### Calculated band gaps, crystals that contain zirconium

The following table holds band gaps of 8 crystals that contain zirconium, as computed with vdW-DF-cx in Quantum ESPRESSO. Before these calculations, another method, PBE+D3(BJ), relaxes the crystal structures. Mean atomic mass needs no calculation. The formula fixes it.

```json
[
  {"crystal": "ZrPtSe4", "structure": "P-3m1", "mean atomic mass (u)": 100.36, "band gap (eV)": 0.0},
  {"crystal": "ZrTaSe4", "structure": "P-3m1", "mean atomic mass (u)": 98.01, "band gap (eV)": 0.0},
  {"crystal": "ZrNbSe4", "structure": "P-3m1", "mean atomic mass (u)": 83.34, "band gap (eV)": 0.0},
  {"crystal": "ZrSnSe3S", "structure": "P3m1", "mean atomic mass (u)": 79.82, "band gap (eV)": 0.3},
  {"crystal": "ZrHfSn2Se2S6", "structure": "P3m1", "mean atomic mass (u)": 71.45, "band gap (eV)": 0.4},
  {"crystal": "ZrSnSeS3", "structure": "P3m1", "mean atomic mass (u)": 64.18, "band gap (eV)": 0.4},
  {"crystal": "ZrNCl", "structure": "R-3m", "mean atomic mass (u)": 46.89, "band gap (eV)": 1.7},
  {"crystal": "ZrMo2O8", "structure": "P-3m1", "mean atomic mass (u)": 37.37, "band gap (eV)": 3.1}
]
```

The table shows the mean atomic mass mostly running against the band gap: larger band gap, lower mean atomic mass.